Each row of the table is one of 14 crystals of space group Cmmm that contain sulfur, and the columns give its mean nearest-neighbour distance, formation energy and density. The numbers were calculated in VASP with r2SCAN.

```
crystal,mean nearest-neighbour distance (Å),formation energy (eV/atom),density (g/cm³)
AlWS4,2.3512,-0.674,4.94
Ta2S5,2.3816,-0.759,5.04
TaSO,2.1803,-1.881,8.24
TaVS5,2.2475,-0.495,2.94
W3S7O2,2.1973,-0.354,4.53
Zr2HfPb3S9,2.5745,-1.164,5.58
Ta2CuAgS6,2.4624,-0.511,6.08
HfGe3Sn2S9,2.4977,-0.163,4.05
WSO2,2.0147,-1.299,5.61
HfTiS4,2.4396,-1.538,4.66
Sr3HfSn2S9,2.6315,-1.317,4.32
MoSnS4,2.4250,-0.368,4.49
Zr3HfS8,2.6673,-1.496,4.85
SnPb3S4,2.9522,-0.602,6.89
```

- Of the crystals listed, SnPb3S4 has the largest mean nearest-neighbour distance (2.9522 Å) and WSO2 the smallest (2.0147 Å).
- Within this set, there is no clear link between mean nearest-neighbour distance and density.
- Compare TaSO and W3S7O2. Their mean nearest-neighbour distances, 2.1803 Å and 2.1973 Å, are close, while their densities are not: 8.24 g/cm³ for TaSO, 4.53 g/cm³ for W3S7O2.